Formation energy, density and volume per atom calculated for crystals that contain tantalum

The table below gives the formation energy, density and volume per atom for 16 crystals that contain tantalum. All values were obtained from PBE calculations carried out in SIESTA.

| crystal | structure | formation energy (eV/atom) | density (g/cm³) | volume per atom (Å³) |
|---|---|---|---|---|
| Ta5NbN6 | Cm | −1.38 | 12.92 | 11.588 |
| Ta2VMoP4 | Pm | −0.76 | 8.59 | 15.279 |
| TaNbN2 | P-3m1 | −1.29 | 11.58 | 10.826 |
| Ti3TaSi4 | Pmmm | −0.46 | 6.01 | 15.081 |
| Ta2WSi6 | C222 | −0.40 | 9.17 | 14.372 |
| Ta2CuHgO6 | R32 | −1.92 | 9.76 | 12.282 |
| TaNb4C2N3 | Pm | −0.96 | 9.17 | 11.198 |
| TaNbSi2Ge2 | Cm | −0.30 | 8.35 | 15.752 |
| TaGe2 | Pnma | −0.11 | 10.36 | 17.424 |
| HfTaV4 | R-3m | −0.03 | 9.84 | 15.839 |
| Ta2CS | Amm2 | −0.35 | 11.51 | 14.637 |
| YTaWMo3 | R3m | 0.09 | 11.06 | 18.549 |
| TaRu3 | R-3m | −0.20 | 13.51 | 14.875 |
| TiTaO4 | I4_1md | −3.00 | 7.07 | 11.468 |
| ZrTaNbGa9 | Cm | −0.31 | 8.24 | 16.662 |
| LuTaO4 | P2/c | −3.39 | 9.48 | 12.253 |

For the majority of entries, a crystal whose formation energy is higher than that of another also has a larger volume per atom. This trend is not without exceptions. TaNbN2 has a higher formation energy than LuTaO4 (−1.29 eV/atom against −3.39 eV/atom), yet its volume per atom is smaller (10.826 Å³ against 12.253 Å³). The highest formation energy in the table belongs to YTaWMo3 (0.09 eV/atom) and the lowest formation energy to LuTaO4 (−3.39 eV/atom).